### Crystals that contain rhenium: densities of states near the Fermi level

The rows hold 15 crystals that contain rhenium. Their densities of states near the Fermi level are calculated values, obtained with r2SCAN+rVV10 in VASP 6.6.1. r2SCAN+D3(BJ) was used for the relaxation that preceded these calculations. The mean atomic mass was not computed. It is read off the chemical formula.

```
crystal,structure,DOS within 0.2 eV of the Fermi level (states/eV per atom),mean atomic mass (u)
ReMoS4,Cm,0.47,68
ReMoSeS3,Pm,0.50,76
ReMoSe2S2,P-6m2,0.46,84
ReMoSe2S2,P3m1,0.59,84
ReSnSe2S2,P3m1,0.35,88
VReTe2S2,P-6m2,0.34,93
ReWSe2S2,P3m1,0.60,99
ReSeS,P-3m1,0.73,99
ReMoSe4,P-6m2,0.60,100
ReMoSe4,Cm,0.44,100
NbReTe2S2,P-6m2,0.94,100
ReMoTe2S2,P-6m2,0.28,100
TaReTe2S2,P3m1,0.76,114
ReWTe2S2,P-6m2,0.27,115
ReMoTe4,Cm,0.38,132
```

NbReTe2S2 has the highest density of states near the Fermi level in the table, 0.94 states/eV per atom. ReWTe2S2 has the lowest density of states near the Fermi level, 0.27 states/eV per atom. No clear link between density of states near the Fermi level and mean atomic mass appears here.